We report calculated formation energy, density of states near the Fermi level and c-axis product of resistivity and mean free path for 8 crystals that contain phosphorus. Calculations used PBEsol in Quantum ESPRESSO.

| crystal | structure | formation energy (eV/atom) | DOS within 0.2 eV of the Fermi level (states/eV per atom) | c-axis product of resistivity and mean free path (×10⁻¹⁶ Ω m²) |
|---|---|---|---|---|
| CrP2 | P6/mmm | 0.40 | 1.0 | 5.18 |
| GaInP2 | R-3m | −0.04 | 0.5 | 8.73 |
| AlInP2 | R-3m | −0.18 | 0.5 | 9.44 |
| MoP | WC type | −0.77 | 0.4 | 8.99 |
| CaNi2P2 | I4/mmm | −0.93 | 0.4 | 9.82 |
| TaP | WC type | −1.02 | 0.2 | 39.99 |
| LaNi2P2 | I4/mmm | −1.07 | 0.4 | 12.50 |
| YNi2P2 | I4/mmm | −1.12 | 0.3 | 12.86 |

Crystals with a larger c-axis product of resistivity and mean free path tend to have a lower density of states near the Fermi level. Compared with MoP, AlInP2 has a larger c-axis product of resistivity and mean free path (9.44 ×10⁻¹⁶ Ω m² against 8.99 ×10⁻¹⁶ Ω m²), while its density of states near the Fermi level is higher (0.5 states/eV per atom against 0.4 states/eV per atom). Among the listed crystals, c-axis product of resistivity and mean free path is largest for TaP (39.99 ×10⁻¹⁶ Ω m²) and smallest for CrP2 (5.18 ×10⁻¹⁶ Ω m²).